### Crystals that contain antimony: volume per atom, formation energy and density of states near the Fermi level

Calculated values of volume per atom, formation energy and density of states near the Fermi level are tabulated for 11 crystals that contain antimony. The method is r2SCAN+SOC and the unnamed program.

```
crystal      structure  volume per atom (Å³)  formation energy (eV/atom)  DOS within 0.2 eV of the Fermi level (states/eV per atom)
La3Sb2S          P-3m1                31.873                       −1.81                                                       0.36
ThSbSe          P4/nmm                26.933                       −1.45                                                       0.43
Y3Sb2S           P-3m1                26.834                       −1.67                                                       0.28
YScSb           P4/nmm                25.624                       −1.03                                                       0.81
Lu3Sb2S          P-3m1                24.891                       −1.47                                                       0.25
Sc3Sb2S          P-3m1                22.663                       −1.42                                                       0.33
ZrZn4Sb2As2     P4/mmm                22.519                       −0.20                                                       0.27
Ga3BSb3N            Cm                21.901                        0.12                                                       0.21
CuSbSe2           R-3m                21.394                       −0.11                                                       0.18
AlSb3PN3          P3m1                20.951                        0.18                                                       0.13
TaSbS2           P-6m2                20.896                       −0.85                                                       0.25
```

There is a general tendency for the volume per atom to increase with the density of states near the Fermi level. Compare YScSb with La3Sb2S: the density of states near the Fermi level is 0.81 states/eV per atom and 0.36 states/eV per atom respectively, so YScSb has the higher density of states near the Fermi level, yet its volume per atom is smaller (25.624 Å³ against 31.873 Å³).

The tendency also fails for TaSbS2 and CuSbSe2. Although TaSbS2 has the higher density of states near the Fermi level of the two (0.25 states/eV per atom, against 0.18 states/eV per atom for CuSbSe2), its volume per atom is smaller: 20.896 Å³ as opposed to 21.394 Å³. No monotonic trend in the density of states near the Fermi level appears down the group in Sc3Sb2S 0.33 states/eV per atom, Y3Sb2S 0.28 states/eV per atom, La3Sb2S 0.36 states/eV per atom. The highest density of states near the Fermi level belongs to YScSb (0.81 states/eV per atom) and the lowest to AlSb3PN3 (0.13 states/eV per atom).

Calculations of this kind do not show whether all of these crystals can be made, and some exist only on paper.